Calculated density, mean nearest-neighbour distance and maximum zone-centre phonon frequency without LO shift for crystals of four elements

6 crystals of four elements with their density, mean nearest-neighbour distance and maximum zone-centre phonon frequency without LO shift, calculated with PW91 in SIESTA 5.4.2.

```
crystal    structure  density (g/cm³)  mean nearest-neighbour distance (Å)  max. phonon at Γ, no LO shift (cm⁻¹)
ZnCdSeS         P3m1            4.756                                 2.46                                   287
GaInSbP         Pmm2            4.897                                 2.58                                   290
LaZnPO        P4/nmm            5.678                                 2.45                                   458
Mg2ZnCdO4     P4/mmm            5.428                                 2.23                                   549
CdSiSbN         P3m1            5.258                                 2.10                                   827
Li4H3IO3      P2_1/m            2.232                                 1.50                                  3508
```

Mean nearest-neighbour distance tends to fall as maximum zone-centre phonon frequency without LO shift rises in this table. For GaInSbP the maximum zone-centre phonon frequency without LO shift is higher than for ZnCdSeS (290 cm⁻¹, 287 cm⁻¹), but the mean nearest-neighbour distance is larger (2.58 Å, 2.46 Å). GaInSbP tops the table in mean nearest-neighbour distance with 2.58 Å, and Li4H3IO3 comes last with 1.50 Å.